Calculated minimum direct gaps of 11 crystals that contain selenium (mTASK, VASP). The crystal structures had been relaxed with HSE06+D3 before these calculations. Unlike the other columns, the mean atomic mass is taken from the formula.

```
crystal             minimum direct gap (eV)  mean atomic mass (u)
Bi2TeSe2 (R-3m)                         1.7                   141
MoSe2 (P6_3/mmc)                        1.7                    85
Mg2Al2Se5 (P-3m1)                       3.5                    55
Se2C (rutile)                           3.5                    57
H4SeCN2 (P2_1/c)                        5.8                    15
Sb2TeSe2 (R-3m)                         1.1                   106
Mo2SeS3 (Pm)                            1.9                    61
GaSe (R-3m)                             2.3                    74
Ga7InTe3Se5 (P3m1)                      1.3                    86
Se2C (P4_2/mnm)                         3.5                    57
SeCO (R3m)                              5.7                    36
```

The minimum direct gap is largest for H4SeCN2 (5.8 eV) and smallest for Sb2TeSe2 (1.1 eV). A higher mean atomic mass tends to go with a smaller minimum direct gap, with some exceptions.

Compared with Ga7InTe3Se5, Bi2TeSe2 has the higher mean atomic mass (141 u against 86 u), yet its minimum direct gap of 1.7 eV is larger than the 1.3 eV of Ga7InTe3Se5. The mean minimum direct gap is 4.6 eV among the 4 crystals that contain carbon and 1.9 eV among the others.